# A comparison of electronic permittivities for crystals that contain lutetium

Using r2SCAN+D3(BJ) in the unnamed plane-wave code, the electronic permittivities were calculated for 8 crystals that contain lutetium, and these values make up the table below. For the structures, I used geometries that had been relaxed earlier with r2SCAN. The mean atomic mass is included for comparison, and it is obtained from the chemical formula rather than from the calculations.

```
crystal    structure  mean atomic mass (u)  electronic relative permittivity
LuTa2InO8         P2                    65                             4.413
LuVO4       I4_1/amd                    48                             4.147
LuTaO4          P2/c                    70                             4.403
Lu2O3           R-3c                    80                             3.979
Lu2SO2          Ima2                    83                             4.870
LuY2ScO6          Cm                    49                             3.937
LuYAl2O6        Imm2                    41                             3.915
Lu2S3           R-3c                    89                             5.792
```

In most cases, the crystals with a higher mean atomic mass are also the ones whose electronic permittivity is higher, so the two properties tend to rise together. An example that breaks the trend is Lu2O3, whose mean atomic mass of 80 u is higher than the 65 u of LuTa2InO8, but whose electronic permittivity of 3.979 is lower than the 4.413 of LuTa2InO8. The two ends of the range of electronic permittivity are Lu2S3, with the highest electronic permittivity of 5.792, and LuYAl2O6, with the lowest electronic permittivity of 3.915.